Computed minimum direct gaps across crystals that contain magnesium

For this screening we calculated the minimum direct gaps of 13 crystals that contain magnesium using HSE06@PBE as implemented in GPAW, and the results are collected in the table. The geometries used here come from an earlier relaxation with PBE. Unlike the other columns, the mean atomic mass is taken straight from the formula.

```
crystal             minimum direct gap (eV)  mean atomic mass (u)
CaMgH4 (P2_1/m)                         4.3                 11.40
Mg3SiO5 (R3m)                           4.1                 20.11
MgF2 (Pa-3)                             9.0                 20.77
LiMg6InO8 (P4/mmm)                      4.3                 24.72
Mg2SnO4 (spinel)                        3.5                 33.05
MgZn2S3 (Pmm2)                          3.4                 41.87
MgZn3S4 (P3m1)                          3.3                 43.59
MgCdS2 (R-3m)                           2.5                 50.21
MgSn2O3 (P2_1/m)                        1.9                 51.62
Ba2MgTeO6 (Fm-3m)                       3.5                 52.26
MgSn5O6 (Cm)                            2.3                 59.49
Mg2Cd3Te4S (Cm)                         1.8                 92.83
MgHg3Sn2Se8 (C2)                        1.1                106.80
```

The mean atomic mass and the minimum direct gap pull in opposite directions. A higher mean atomic mass usually means a smaller minimum direct gap. Compare Ba2MgTeO6 with MgZn3S4: the mean atomic mass is higher for Ba2MgTeO6 (52.26 u against 43.59 u), while the minimum direct gap is larger (3.5 eV against 3.3 eV).